The values in the table are the defect formation energy, maximum shift of a host atom and outward shift of the neighbours of 7 point defects in crystals that contain cobalt, each calculated with PBE in VASP.

```
crystal     crystal structure                                                       defect  defect formation energy (eV)  max. shift of a host atom (Å)  mean outward shift of neighbours (Å)
Al3Co2Ni                P-3m1  Co-on-Al antisite (next to 6 Co and 2 Ni), cell of 36 atoms                         1.654                           0.03                                 0.001
CoSb3                    Im-3                                 Co vacancy, cell of 31 atoms                         1.454                           0.06                                -0.028
CoSi                    P2_13                                 Si vacancy, cell of 31 atoms                         1.331                           0.09                                -0.018
Ti2CoNiSi2             Pmn2_1   Si vacancy (next to 1 Co, 3 Ni and 5 Ti), cell of 23 atoms                         3.495                           0.18                                -0.067
CoNiSi4                P4/mmm                                 Ni vacancy, cell of 23 atoms                         2.515                           0.19                                -0.051
CoAuAs2                 P-3m1                          Au-on-Co antisite, cell of 36 atoms                         1.272                           0.20                                 0.165
TiCoSi                  P-62m         Si vacancy (next to 3 Co and 6 Ti), cell of 26 atoms                         3.342                           0.22                                -0.112
```

- The defect formation energy and the outward shift of the neighbours tended to move in opposite directions in this table.
- A counterexample came from the Co-on-Al antisite in Al3Co2Ni and the Co vacancy in CoSb3: with 1.654 eV the defect formation energy of the Co-on-Al antisite in Al3Co2Ni was higher than the 1.454 eV of the Co vacancy in CoSb3, but its outward shift of the neighbours of 0.001 Å was larger than -0.028 Å.
- The 4 crystals that contain silicon had a mean outward shift of the neighbours of -0.062 Å, the rest one of 0.046 Å.
- The outward shift of the neighbours ranged from -0.112 Å for the Si vacancy in TiCoSi to 0.165 Å for the Au-on-Co antisite in CoAuAs2.

The defects were neutral, and their energies referred to atoms exchanged with the pure elements.